## Mean nearest-neighbour distance and band gap for a set of crystals that contain tellurium

The values of mean nearest-neighbour distance and band gap below were calculated, not measured. They cover 16 crystals that contain tellurium and were obtained with PBEsol in the unnamed code. The band gaps here come from PBEsol. They are usually smaller than measured values.

```json
[
  {"crystal": "RbInTe2", "structure": "I4/mcm", "mean nearest-neighbour distance (Å)": 3.037, "band gap (eV)": 1.030},
  {"crystal": "GeSnTe2", "structure": "R3m", "mean nearest-neighbour distance (Å)": 2.960, "band gap (eV)": 0.265},
  {"crystal": "Pb2TeS", "structure": "Pm", "mean nearest-neighbour distance (Å)": 2.881, "band gap (eV)": 0.397},
  {"crystal": "CaIn2Te4", "structure": "I-4", "mean nearest-neighbour distance (Å)": 2.843, "band gap (eV)": 1.098},
  {"crystal": "MgCdTe2", "structure": "R3m", "mean nearest-neighbour distance (Å)": 2.794, "band gap (eV)": 1.279},
  {"crystal": "BaNa2SiTe4", "structure": "I-42m", "mean nearest-neighbour distance (Å)": 2.768, "band gap (eV)": 0.963},
  {"crystal": "MnCuTe2", "structure": "P4/mmm", "mean nearest-neighbour distance (Å)": 2.740, "band gap (eV)": 0.000},
  {"crystal": "BaCu4Pb3Te8", "structure": "I4mm", "mean nearest-neighbour distance (Å)": 2.720, "band gap (eV)": 0.000},
  {"crystal": "Ga3Te4", "structure": "Fd-3m", "mean nearest-neighbour distance (Å)": 2.708, "band gap (eV)": 0.000},
  {"crystal": "Hg4TeSe3", "structure": "P-43m", "mean nearest-neighbour distance (Å)": 2.685, "band gap (eV)": 0.000},
  {"crystal": "PtTeSe", "structure": "P3m1", "mean nearest-neighbour distance (Å)": 2.599, "band gap (eV)": 0.000},
  {"crystal": "Pd2TeSe3", "structure": "P2_1", "mean nearest-neighbour distance (Å)": 2.562, "band gap (eV)": 0.000},
  {"crystal": "GaAgTeSe", "structure": "I2_12_12_1", "mean nearest-neighbour distance (Å)": 2.536, "band gap (eV)": 0.231},
  {"crystal": "CdCu2SnTe2S2", "structure": "Fmm2", "mean nearest-neighbour distance (Å)": 2.423, "band gap (eV)": 0.000},
  {"crystal": "MgCd2TeO6", "structure": "Fm-3m", "mean nearest-neighbour distance (Å)": 2.077, "band gap (eV)": 0.000},
  {"crystal": "Al8TeSe3O8", "structure": "C2/m", "mean nearest-neighbour distance (Å)": 1.992, "band gap (eV)": 0.000}
]
```

The mean nearest-neighbour distance ranges from 1.992 Å for Al8TeSe3O8 to 3.037 Å for RbInTe2. The mean nearest-neighbour distance and the band gap tend to rise together. One exception involves MnCuTe2 and GaAgTeSe. Of the two, MnCuTe2 has the larger mean nearest-neighbour distance, 2.740 Å to 2.536 Å. Its band gap, at 0.000 eV, is smaller than the 0.231 eV of GaAgTeSe. With a mean nearest-neighbour distance of 2.768 Å, BaNa2SiTe4 nearly matches MnCuTe2 at 2.740 Å. The band gap is 0.963 eV for BaNa2SiTe4 but 0.000 eV for MnCuTe2.